# Comparing crystals of space group R3m by density of states near the Fermi level and Fermi velocity

Below you will find 10 crystals of space group R3m. Their density of states near the Fermi level and Fermi velocity were calculated with PBE, and VASP was the program used. The column with the mean atomic mass is worked out from the formula and is not an output of the calculations.

| crystal | DOS within 0.2 eV of the Fermi level (states/eV per atom) | mean Fermi velocity (×10⁵ m/s) | mean atomic mass (u) |
|---|---|---|---|
| ZnGeSb2 | 0.2 | 4.99 | 95 |
| MgOsP2 | 0.9 | 3.15 | 69 |
| ZrTaC2 | 0.4 | 4.72 | 74 |
| MgRuSb2 | 0.7 | 4.03 | 92 |
| CdGeAsP | 0.4 | 3.73 | 73 |
| TaGe2B | 0.8 | 5.16 | 84 |
| HgSnTeS | 0.4 | 6.36 | 120 |
| InCuSe2 | 0.2 | 2.86 | 84 |
| AuSbTe2 | 0.6 | 8.08 | 143 |
| CdRuBiP | 0.6 | 5.00 | 113 |

The highest Fermi velocity belongs to AuSbTe2, at 8.08 ×10⁵ m/s. At the other end sits InCuSe2, whose Fermi velocity of 2.86 ×10⁵ m/s is the lowest in the table. One trend stands out: when the mean atomic mass is higher, the Fermi velocity is in most cases higher too. Exceptions do occur, such as ZnGeSb2 compared with TaGe2B. With 95 u against 84 u, ZnGeSb2 has the higher mean atomic mass, but its Fermi velocity (4.99 ×10⁵ m/s) is lower than that of TaGe2B (5.16 ×10⁵ m/s).